A table of 17 films that contain zinc is given below, with the mean nearest-neighbour distance, minimum direct gap and surface energy of each. These quantities were computed with r2SCAN+rVV10, and the unnamed code was used for the calculations.

| crystal | crystal structure | film | mean nearest-neighbour distance (Å) | minimum direct gap (eV) | surface energy (J/m²) |
|---|---|---|---|---|---|
| ZnTe(11-20) | P6_422 | 11.4 Å | 2.61 | 0.729 | 0.542 |
| Y2ZnNiO6(11-20) | R-3 | 8.1 Å | 1.94 | 0.729 | 1.579 |
| Mg2ZnHgO4(010) | Amm2 | 12.0 Å | 1.96 | 0.897 | 0.921 |
| HgZnTe2(11-20) | R3m | 11.3 Å | 2.66 | 1.230 | 0.310 |
| LaZnPO(100) | P4/nmm | 12.0 Å | 2.35 | 1.387 | 1.166 |
| ZnInAsTe(11-20) | R3m | 8.6 Å | 2.52 | 1.414 | 0.564 |
| ZnSnAsP(010) | Cc | 4.1 Å | 2.38 | 1.564 | 0.725 |
| InGaZnO4(11-20) | R3m | 5.0 Å | 1.93 | 1.591 | 1.536 |
| Zn2AsBr(11-20) | R3m | 8.1 Å | 2.39 | 1.634 | 0.353 |
| MgZn3O4(11-20) | P3m1 | 8.2 Å | 1.92 | 2.076 | 1.426 |
| Zn4TeSe2S(11-20) | P3m1 | 10.0 Å | 2.38 | 2.154 | 0.409 |
| MgZnO2(11-20) | R3m | 4.8 Å | 1.89 | 2.402 | 1.508 |
| MgZn2Te3(11-20) | P3m1 | 6.7 Å | 2.62 | 2.429 | 0.446 |
| ZrZnN2(11-20) | P3m1 | 8.2 Å | 1.96 | 2.508 | 1.866 |
| MgZnTe2(110) | I-42d | 20.0 Å | 2.66 | 2.572 | 0.453 |
| ZnMoO4(001) | P2/c | 7.3 Å | 1.82 | 2.698 | 1.262 |
| ZnS(11-20) | wurtzite | 3.8 Å | 2.24 | 3.611 | 0.542 |

Of all crystals in the table, ZrZnN2(11-20) has the highest surface energy, 1.866 J/m², while HgZnTe2(11-20) has the lowest surface energy, 0.310 J/m². When the crystals are compared in pairs, the one with the higher surface energy usually has the smaller mean nearest-neighbour distance. The trend does not hold everywhere. Compared with ZnMoO4(001), ZrZnN2(11-20) has a higher surface energy (1.866 J/m² against 1.262 J/m²), but its mean nearest-neighbour distance is larger (1.96 Å against 1.82 Å). The table can be split into the 7 crystals that contain oxygen and the rest. The mean surface energy is 1.343 J/m² for the first group and 0.621 J/m² for the second.